## Density of states near the Fermi level and substitution energy of point defects in crystals that contain nickel

The density of states near the Fermi level and substitution energy shown below for 15 point defects in crystals that contain nickel were calculated with PBE, with every run done in VASP.

```
crystal     crystal structure                      defect  DOS within 0.4 eV of the Fermi level (states/eV per atom)  substitution energy (eV)
Ni3Pt              Cu3Au type  Ag-doped, cell of 32 atoms                                                        1.5                     1.079
Ni                        fcc  Fe-doped, cell of 27 atoms                                                        1.4                    -0.417
NiPd5                   P-3m1  Cd-doped, cell of 24 atoms                                                        1.4                    -0.952
V6FeNi                   Pm-3  Mn-doped, cell of 32 atoms                                                        1.0                     0.134
NiMoSi           half-Heusler  Cu-doped, cell of 24 atoms                                                        1.0                     1.481
HfNi2             cubic Laves  Au-doped, cell of 24 atoms                                                        0.8                     0.520
NiS                 NiAs type  Se-doped, cell of 36 atoms                                                        0.8                     0.149
InNi3Bi                 P-6m2  Ga-doped, cell of 30 atoms                                                        0.7                    -0.045
CrNiAs                  P-62m  Ga-doped, cell of 27 atoms                                                        0.6                     0.464
TiNiSi2                  Pmmm  Zn-doped, cell of 32 atoms                                                        0.5                     0.014
GaNi                CsCl type  In-doped, cell of 32 atoms                                                        0.5                     0.809
Ni5Pt3Si8                  Pm  Mn-doped, cell of 32 atoms                                                        0.3                     0.140
CoNi2RuSi8               P2/m  Zn-doped, cell of 24 atoms                                                        0.3                     2.443
NiSi2                fluorite  Al-doped, cell of 24 atoms                                                        0.3                    -0.687
CoNiSi3Ge                 R3m  Pt-doped, cell of 24 atoms                                                        0.2                    -0.093
```

The density of states near the Fermi level ranges from 0.2 states/eV per atom for Pt-doped CoNiSi3Ge to 1.5 states/eV per atom for Ag-doped Ni3Pt. The substitution energy and the density of states near the Fermi level appear to vary independently here. The 6 crystals that contain silicon have a mean density of states near the Fermi level of 0.4 states/eV per atom, compared with 1.0 states/eV per atom for the rest.

Here the defects carry no charge, and the energies refer to atoms taken from or given to the pure elements.